The table below lists the minimum direct gap and mean nearest-neighbour distance of 12 crystals of space group Cm, all calculated with PBE+D3(BJ) in Quantum ESPRESSO 7.5.

| crystal | minimum direct gap (eV) | mean nearest-neighbour distance (Å) |
|---|---|---|
| Bi3SbTe6 | 0.159 | 3.068 |
| Bi2Sb2Te3Se3 | 0.176 | 2.922 |
| BiSbSe3 | 0.255 | 2.724 |
| In6TeSe4S | 0.758 | 2.683 |
| GaInSe2 | 0.474 | 2.578 |
| AlAgBr2Cl2 | 2.534 | 2.458 |
| GaIn3S4 | 0.811 | 2.457 |
| ZnSnS2 | 1.361 | 2.408 |
| AlCuBr2Cl2 | 1.553 | 2.402 |
| AlAuBr2Cl2 | 1.316 | 2.361 |
| CdSn5O6 | 1.297 | 2.202 |
| Ga4N3Cl3 | 2.142 | 1.971 |

As a general trend, a crystal with a larger minimum direct gap tends to have a smaller mean nearest-neighbour distance. The trend does not hold for AlAgBr2Cl2 and CdSn5O6. Although the minimum direct gap of AlAgBr2Cl2 is larger (2.534 eV against 1.297 eV), its mean nearest-neighbour distance of 2.458 Å is larger than the 2.202 Å of CdSn5O6. If we separate out the 4 crystals that contain chlorine, their mean minimum direct gap comes to 1.886 eV, compared with 0.661 eV for the rest.